Crystals that contain lead and their maximum zone-centre phonon frequency without LO shift, formation energy and volume per atom

This table covers maximum zone-centre phonon frequency without LO shift, formation energy and volume per atom for 11 crystals that contain lead. The numbers come from calculations. They were run in MACE 0.3.16 with MACE-MPA-0. The atomic mass values are not results of the calculations. They follow from the composition in the formula.

| crystal | mean atomic mass (u) | max. phonon at Γ, no LO shift (cm⁻¹) | formation energy (eV/atom) | volume per atom (Å³) |
|---|---|---|---|---|
| CaTi2PbO6 (I4mm) | 44 | 784.62 | -2.865 | 13.6 |
| BaTiPbO4 (I4mm) | 65 | 509.64 | -2.587 | 15.3 |
| PbGeO3 (R32) | 66 | 637.98 | -1.341 | 13.3 |
| SrPbO3 (I4/mcm) | 69 | 639.76 | -1.859 | 15.3 |
| CaPbO2 (Pmma) | 70 | 295.31 | -2.036 | 17.1 |
| NbInPb2O6 (P4/mmm) | 72 | 719.34 | -1.837 | 14.4 |
| ZrPbS3 (P4mm) | 79 | 397.38 | -1.002 | 26.9 |
| CsSnPbCl5 (Fmmm) | 80 | 235.74 | -1.463 | 33.4 |
| Cd5PbTe5Se (P3m1) | 124 | 157.05 | -0.461 | 37.6 |
| HgSnPb2Te4 (P2/m) | 156 | 101.42 | -0.289 | 33.0 |
| ZnPb6Te7 (R-3m) | 157 | 138.73 | -0.380 | 33.6 |

Among these crystals, Cd5PbTe5Se has the largest volume per atom. PbGeO3 has the smallest one. The volume per atom and the maximum zone-centre phonon frequency without LO shift tend to move in opposite directions. A larger volume per atom usually comes with a lower maximum zone-centre phonon frequency without LO shift. NbInPb2O6 and PbGeO3 break this trend. NbInPb2O6 has the larger volume per atom of the two, 14.4 Å³ against 13.3 Å³. Yet its maximum zone-centre phonon frequency without LO shift is higher: 719.34 cm⁻¹ against 637.98 cm⁻¹. Cd5PbTe5Se and HgSnPb2Te4 likewise go against the tendency. The volume per atom of Cd5PbTe5Se is 37.6 Å³, and that of HgSnPb2Te4 is 33.0 Å³. The larger volume per atom belongs to Cd5PbTe5Se. Even so, Cd5PbTe5Se has the higher maximum zone-centre phonon frequency without LO shift. Its value is 157.05 cm⁻¹, compared with 101.42 cm⁻¹ for HgSnPb2Te4. Consider the crystals that contain oxygen. There are 6 of them. On average their volume per atom is 14.8 Å³, against 32.9 Å³ for the others.